This page collects the mean nearest-neighbour distance, elastic constant C33, Young's modulus and elastic constant C11 of 9 crystals of space group P4/nmm, as calculated with PET-MAD-S 1.6 in UPET 0.3.1.

```
crystal   mean nearest-neighbour distance (Å)  C33 (GPa)  Young's modulus (GPa)  C11 (GPa)
WMoSi4                                 2.5796      499.2                  411.6        373
TaRuN                                  2.1223      416.5                  392.0        451
ScInN2                                 2.2374      308.8                  302.6        376
WO3                                    1.8153      156.7                  215.0        309
NbSiC                                  1.9361      362.1                  168.8        314
MgAgP                                  2.6193      128.2                   92.7        136
LaGaRu                                 2.7016       40.0                   68.5        125
SrAgSeCl                               2.8571       54.5                   49.6         77
RbAgS                                  2.9264       42.5                   36.2         51
```

On the whole, crystals with a higher Young's modulus also have a higher elastic constant C11, though the trend is not strict. One exception is WMoSi4 against TaRuN: WMoSi4 has the higher Young's modulus (411.6 GPa against 392.0 GPa), yet its elastic constant C11 is lower, at 373 GPa compared with 451 GPa.